Crystals that contain scandium: band gap and volume per atom

The table lists band gap and volume per atom for 14 crystals that contain scandium, calculated with r2SCAN+rVV10 in VASP. The mean atomic mass needs no calculation, since the formula already fixes it.

| crystal | band gap (eV) | volume per atom (Å³) | mean atomic mass (u) |
|---|---|---|---|
| ScAl3N4 (Pm-3m) | 2.6 | 9.16 | 22.74 |
| ScAlN2 (P4/mmm) | 1.1 | 10.01 | 24.99 |
| ScNbF8 (Amm2) | 4.2 | 11.58 | 28.98 |
| ScBP2 (P-3m1) | 0.0 | 15.04 | 29.43 |
| ScN (P6_3/mmc) | 0.8 | 13.43 | 29.48 |
| ScFeO3 (P4mm) | 1.8 | 11.91 | 29.76 |
| NaScSn2O6 (P4/mmm) | 2.4 | 12.48 | 40.14 |
| CsKScAgCl6 (F-43m) | 3.5 | 27.38 | 53.75 |
| Sc2Se3 (Pnma) | 0.5 | 21.09 | 65.37 |
| LiScRhSb (F-43m) | 1.0 | 16.38 | 69.14 |
| Sc2Ge2Se5 (P-3m1) | 1.0 | 23.44 | 70.00 |
| Sc2Ge2Te5 (P-3m1) | 0.8 | 28.60 | 97.02 |
| ScGeSbTe4 (Cm) | 0.0 | 30.79 | 107.11 |
| ScGe2BiTe4Se (Cm) | 0.7 | 29.90 | 109.84 |

The mean atomic mass and the volume per atom tend to rise together: a higher mean atomic mass usually comes with a larger volume per atom. ScFeO3 and ScBP2 go against this. The mean atomic mass is 29.76 u for ScFeO3 and 29.43 u for ScBP2, while the volume per atom is 11.91 Å³ for ScFeO3 and 15.04 Å³ for ScBP2, so ScFeO3 has the smaller volume per atom despite its higher mean atomic mass. Likewise, LiScRhSb has a higher mean atomic mass than CsKScAgCl6 (69.14 u and 53.75 u), but the volume per atom of LiScRhSb is smaller, at 16.38 Å³ for LiScRhSb against 27.38 Å³ for CsKScAgCl6. Of all entries, ScGeSbTe4 has the largest volume per atom (30.79 Å³) and ScAl3N4 the smallest volume per atom (9.16 Å³). A mean volume per atom of 29.76 Å³ holds for the 3 crystals that contain tellurium, compared with 15.63 Å³ for the others.